For 7 crystals of three elements the band gap, estimated Vickers hardness, Poisson's ratio and volume per atom were computed with SG4, using VASP 6.6.1, and the results are listed below.

| crystal | band gap (eV) | estimated Vickers hardness (GPa) | Poisson's ratio | volume per atom (Å³) |
|---|---|---|---|---|
| Ga2In5Sb7 (R3m) | 0.0 | 3 | 0.3008 | 32.8 |
| In2SbAs (P-4m2) | 0.0 | 3 | 0.3058 | 31.3 |
| In2SbAs (Pmm2) | 0.0 | 3 | 0.3032 | 31.2 |
| In2SbAs (Pmn2_1) | 0.0 | 3 | 0.3032 | 31.2 |
| Ga3InSb4 (P-43m) | 0.0 | 4 | 0.2841 | 29.9 |
| Ga2In5As7 (R3m) | 0.0 | 4 | 0.2991 | 26.6 |
| Ga2In5N7 (R3m) | 0.0 | 9 | 0.3261 | 14.3 |

The estimated Vickers hardness does not say much about the Poisson's ratio here. The two do not follow any clear pattern. At the top end of the Poisson's ratio column sits Ga2In5N7 with 0.3261. At the bottom end sits Ga3InSb4 with 0.2841.